### Computed density, mean nearest-neighbour distance and band gap for crystals that contain zinc

This table gives calculated density, mean nearest-neighbour distance and band gap for 10 crystals that contain zinc. The calculations used PBEsol+U and were run in VASP.

| crystal | density (g/cm³) | mean nearest-neighbour distance (Å) | band gap (eV) |
|---|---|---|---|
| SrZnCdAs2 (P3m1) | 5.862 | 2.723 | 0.21 |
| ZnAu2SiSe2S2 (C2) | 6.886 | 2.280 | 0.69 |
| LiZnAs (half-Heusler) | 4.858 | 2.538 | 0.94 |
| Mg2ZnHgTe2S2 (Fmm2) | 4.914 | 2.476 | 0.95 |
| MgZnTeSe (Pmm2) | 4.541 | 2.538 | 1.30 |
| ZnCd2Br4F2 (Pmmm) | 4.244 | 2.317 | 1.63 |
| ZnCd2Br4F2 (Immm) | 4.458 | 2.322 | 1.81 |
| ZnGa4CdO8 (F-43m) | 6.362 | 1.994 | 2.06 |
| ZnPtF6 (R-3) | 6.519 | 1.950 | 2.11 |
| ZnAl4CdO8 (F-43m) | 4.920 | 1.936 | 3.32 |

The largest band gap belongs to ZnAl4CdO8 (3.32 eV), the smallest to SrZnCdAs2 (0.21 eV). Across the table, the band gap is usually smaller where the mean nearest-neighbour distance is larger. Against this tendency, the band gap of MgZnTeSe is larger than that of ZnAu2SiSe2S2, 1.30 eV as opposed to 0.69 eV, even though MgZnTeSe has the larger mean nearest-neighbour distance of the two (2.538 Å as opposed to 2.280 Å).